The table lists the density, formation energy, band gap and mean nearest-neighbour distance of 6 crystals that contain strontium, calculated with r2SCAN in VASP.

```
crystal     structure  density (g/cm³)  formation energy (eV/atom)  band gap (eV)  mean nearest-neighbour distance (Å)
SrNb2SnO6      P4/mmm              6.1                       −2.59           0.00                               2.1821
Sr3Hf2NbO9     P4/mmm              6.9                       −3.51           0.00                               2.2146
SrHfSi3O9       P-6c2              4.3                       −3.35           5.40                               1.7244
Sr2MgTeO6      P4/mmm              5.4                       −2.35           0.00                               2.0567
SrHfTi2O6      P4/mmm              6.6                       −3.00           0.00                               2.0616
SrCd3O4         Pm-3m              7.2                       −1.66           0.20                               2.4186
```

Crystals with a larger mean nearest-neighbour distance tend to have a higher density. Compare SrNb2SnO6 (mean nearest-neighbour distance 2.1821 Å, density 6.1 g/cm³) with SrHfTi2O6 (mean nearest-neighbour distance 2.0616 Å, density 6.6 g/cm³). The mean nearest-neighbour distance is larger for SrNb2SnO6, but the density is lower, contrary to the tendency. The density ranges from 4.3 g/cm³ for SrHfSi3O9 to 7.2 g/cm³ for SrCd3O4. Although the mean nearest-neighbour distance of Sr2MgTeO6 (2.0567 Å) is close to that of SrHfTi2O6 (2.0616 Å), the density of Sr2MgTeO6 is 5.4 g/cm³, clearly different from the 6.6 g/cm³ of SrHfTi2O6.